## Crystals of two elements: computed density of states near the Fermi level and Fermi velocity

Below you will find density of states near the Fermi level and Fermi velocity of 8 crystals of two elements. The numbers come from rSCAN calculations run in VASP 6.6.1. Before these calculations, the structures were relaxed with a different method, PBE+D3(BJ). Keep in mind that the mean atomic mass is taken from the formula rather than calculated.

```json
[
  {"crystal": "MoN", "structure": "zinc blende", "DOS within 0.2 eV of the Fermi level (states/eV per atom)": 0.993, "mean Fermi velocity (×10⁵ m/s)": 4.05, "mean atomic mass (u)": 55.0},
  {"crystal": "MoS2", "structure": "CdI2 type", "DOS within 0.2 eV of the Fermi level (states/eV per atom)": 0.388, "mean Fermi velocity (×10⁵ m/s)": 4.09, "mean atomic mass (u)": 53.4},
  {"crystal": "MoS2", "structure": "R-3m", "DOS within 0.2 eV of the Fermi level (states/eV per atom)": 0.325, "mean Fermi velocity (×10⁵ m/s)": 4.21, "mean atomic mass (u)": 53.4},
  {"crystal": "WS2", "structure": "CdI2 type", "DOS within 0.2 eV of the Fermi level (states/eV per atom)": 0.352, "mean Fermi velocity (×10⁵ m/s)": 4.70, "mean atomic mass (u)": 82.7},
  {"crystal": "MoN", "structure": "I4/mmm", "DOS within 0.2 eV of the Fermi level (states/eV per atom)": 0.447, "mean Fermi velocity (×10⁵ m/s)": 4.90, "mean atomic mass (u)": 55.0},
  {"crystal": "NbS2", "structure": "CdI2 type", "DOS within 0.2 eV of the Fermi level (states/eV per atom)": 0.521, "mean Fermi velocity (×10⁵ m/s)": 5.02, "mean atomic mass (u)": 52.3},
  {"crystal": "MoN", "structure": "WC type", "DOS within 0.2 eV of the Fermi level (states/eV per atom)": 0.521, "mean Fermi velocity (×10⁵ m/s)": 6.57, "mean atomic mass (u)": 55.0},
  {"crystal": "MoN", "structure": "NiAs type", "DOS within 0.2 eV of the Fermi level (states/eV per atom)": 0.449, "mean Fermi velocity (×10⁵ m/s)": 7.23, "mean atomic mass (u)": 55.0}
]
```

Of all the crystals listed, MoN (zinc blende) has the highest density of states near the Fermi level (0.993 states/eV per atom) and MoS2 (R-3m) the lowest (0.325 states/eV per atom). There is no obvious pattern connecting Fermi velocity with density of states near the Fermi level in the table.